Using CP2K 2026.2 with LDA, the band gap and effective electron mass were calculated for 8 crystals of three elements, and the results are gathered in the table. The crystal structures had been relaxed beforehand with PBE+D3(BJ). Unlike the other columns, the mean atomic mass comes from the formula alone rather than from the calculations.

```
crystal   structure  band gap (eV)  mean atomic mass (u)  electron mass (mₑ)
Hg6Si2O7       C2/m            1.2                  91.4               0.656
ZrBrN          R-3m            1.3                  61.7               0.865
SbAsS3       Pmn2_1            0.9                  58.6               0.378
Sb7AsS12         Pm            1.0                  65.6               0.425
ZnGa2S4        R-3m            0.7                  47.6               0.166
MgSn5O6          Pm            0.6                  59.5               0.365
SiSn3S8        C2/m            0.9                  53.4               0.366
ScBN2            R3            0.5                  20.9               0.398
```

The effective electron mass spans from 0.166 mₑ for ZnGa2S4 up to 0.865 mₑ for ZrBrN. Looking down the table, the crystals with a larger band gap mostly show a larger effective electron mass as well. ZnGa2S4 does not fit this tendency: its band gap is larger than that of ScBN2 (0.7 eV against 0.5 eV), yet its effective electron mass is smaller (0.166 mₑ against 0.398 mₑ). On average, the effective electron mass comes to 0.334 mₑ for the 4 crystals that contain sulfur and to 0.571 mₑ for the others.